Summary of maximum zone-centre phonon frequency without LO shift, minimum optical phonon frequency and density across crystals of space group Pmmm

Calculated maximum zone-centre phonon frequency without LO shift, minimum optical phonon frequency and density for 15 crystals of space group Pmmm are tabulated here. Method: PET-OMat-S, program: UPET 0.3.1. Unlike the other columns, the mean atomic mass needs no calculation: the formula fixes it.

| crystal | max. phonon at Γ, no LO shift (cm⁻¹) | mean atomic mass (u) | min. optical phonon at Γ (cm⁻¹) | density (g/cm³) |
|---|---|---|---|---|
| Ta2AlIr | 317.91 | 145.3 | 73.65 | 14.8 |
| MnFeCo3Pt3 | 249.25 | 109.1 | 102.94 | 14.2 |
| TiTa7C8 | 646.20 | 88.2 | 78.14 | 13.2 |
| Cu3Pt3Si2 | 296.80 | 104.0 | -44.90 | 12.8 |
| Ta2AlCo | 346.44 | 112.0 | 60.00 | 12.1 |
| CoNiPdRu | 235.24 | 81.3 | 120.53 | 10.5 |
| ZrTa3Si4 | 410.32 | 93.3 | -95.01 | 9.4 |
| Fe2CoAg | 252.60 | 69.6 | 126.16 | 8.7 |
| Hf2TiNbO8 | 765.49 | 52.1 | -177.26 | 7.1 |
| NbCoSi2 | 390.12 | 52.0 | -110.68 | 6.5 |
| HfTiNb2O8 | 744.57 | 45.0 | -138.03 | 6.2 |
| HfTi2MoO8 | 789.13 | 41.5 | -510.21 | 6.0 |
| Ti2SiGe | 354.99 | 49.1 | 87.14 | 5.3 |
| Ti4Si3Ge | 366.48 | 43.5 | -69.15 | 4.8 |
| Ti4Al7Rh | 352.37 | 40.3 | 91.53 | 4.3 |

The minimum optical phonon frequency is highest for Fe2CoAg and lowest for HfTi2MoO8, at 126.16 cm⁻¹ and -510.21 cm⁻¹. Crystals with a higher minimum optical phonon frequency mostly have a lower maximum zone-centre phonon frequency without LO shift. Not every pair follows this. For Ti2SiGe the minimum optical phonon frequency is 87.14 cm⁻¹, for Cu3Pt3Si2 it is -44.90 cm⁻¹, yet the maximum zone-centre phonon frequency without LO shift of Ti2SiGe, at 354.99 cm⁻¹, is higher than the 296.80 cm⁻¹ of Cu3Pt3Si2. Imaginary frequencies appear in the table as negative values, and their presence means the structure is not stable in this form.